# Crystals of space group P4_2/mcm compared by mean nearest-neighbour distance and density

We calculate the mean nearest-neighbour distance and density of 10 crystals of space group P4_2/mcm. We use PET-MAD-S 1.6 and run the calculations in UPET. The table below shows the results. The formula fixes the mean atomic mass. The calculations do not produce it.

\begin{tabular}{lrrr}
\hline
crystal & mean atomic mass (u) & mean nearest-neighbour distance (Å) & density (g/cm³) \\
\hline
P2O3 & 21.99 & 2.03 & 3.4 \\
As2O3 & 39.57 & 2.13 & 5.3 \\
Y2O3 & 45.16 & 2.24 & 4.7 \\
Sb2O3 & 58.30 & 2.28 & 6.6 \\
Cs2TiAg2S4 & 73.07 & 2.64 & 4.3 \\
Cs2TiCu2Se4 & 84.07 & 2.71 & 5.1 \\
Ga2TeSe & 86.50 & 2.71 & 5.4 \\
Cs2TiAg2Se4 & 93.92 & 2.76 & 5.1 \\
ZrWC & 95.69 & 2.43 & 11.9 \\
Cs2TiAg2Te4 & 115.54 & 2.96 & 5.4 \\
\hline
\end{tabular}

The mean atomic mass and the mean nearest-neighbour distance tend to rise together. A higher mean atomic mass usually goes with a larger mean nearest-neighbour distance. An exception is ZrWC against Cs2TiCu2Se4. Its mean atomic mass is higher (95.69 u against 84.07 u), yet its mean nearest-neighbour distance is smaller (2.43 Å against 2.71 Å). Go down the group in the series P2O3 2.03 Å, As2O3 2.13 Å, Sb2O3 2.28 Å. The mean nearest-neighbour distance goes up step by step.